Computed densities of states near the Fermi level for crystals that contain titanium

Using LDA as implemented in CP2K, we obtain the densities of states near the Fermi level of 12 crystals that contain titanium, shown in the table. All crystal structures are relaxed beforehand with PBEsol. The mean atomic mass is fixed by the formula and needs no calculation.

| crystal | mean atomic mass (u) | DOS within 0.2 eV of the Fermi level (states/eV per atom) |
|---|---|---|
| Ti2VSi3 (Amm2) | 38 | 0.663 |
| Ti2Ga (P6_3/mmc) | 55 | 1.153 |
| TiVGe4 (F222) | 65 | 0.427 |
| Zr2TiN3 (Immm) | 45 | 0.385 |
| TiCrC2 (R-3m) | 31 | 0.486 |
| TiCo4Mo (F-43m) | 63 | 1.740 |
| TiP (P6_3/mmc) | 39 | 0.355 |
| Ti3Al5 (Pmmm) | 35 | 0.576 |
| ZrTiN2 (P4/mmm) | 42 | 0.401 |
| Zr2Ti3N5 (R-3m) | 40 | 0.388 |
| CsLaTi2Se6 (P-6m2) | 84 | 0.372 |
| Ti2HgSn (Pmmm) | 104 | 0.787 |

With 1.740 states/eV per atom, TiCo4Mo tops the table in density of states near the Fermi level, and TiP comes last with 0.355 states/eV per atom. No consistent trend links the mean atomic mass to the density of states near the Fermi level among the crystals listed.